### Calculated net spin moment per atom and degree of spin polarisation near the Fermi level for crystals that contain vanadium

This table covers 9 crystals that contain vanadium. The columns give net spin moment per atom and degree of spin polarisation near the Fermi level, calculated with LDA using SIESTA. The geometries used here were relaxed with PBE+D3(BJ) first.

```
crystal          net moment per atom (μB)  degree of spin polarisation (%)
VSnSe4 (P-3m1)                      0.185                            70.71
VBrO (Pmmn)                         0.667                           100.00
VBiS4 (P-6m2)                       0.105                            28.31
VInSe4 (P2/m)                       0.045                            18.31
LiVNCl (P-6m2)                      0.095                             1.65
VPtSe2S2 (P2/m)                     0.186                            69.18
VAuO2 (R-3m)                        0.234                            56.15
HfVS4 (P-6m2)                       0.105                            49.32
VAlTe4 (P2/m)                       0.122                            27.37
```

The degree of spin polarisation near the Fermi level and the net spin moment per atom tend to rise together. The tendency does not hold for VSnSe4 and VAuO2. VSnSe4 has a higher degree of spin polarisation near the Fermi level (70.71 % vs. 56.15 %). Its net spin moment per atom is nonetheless smaller (0.185 μB vs. 0.234 μB).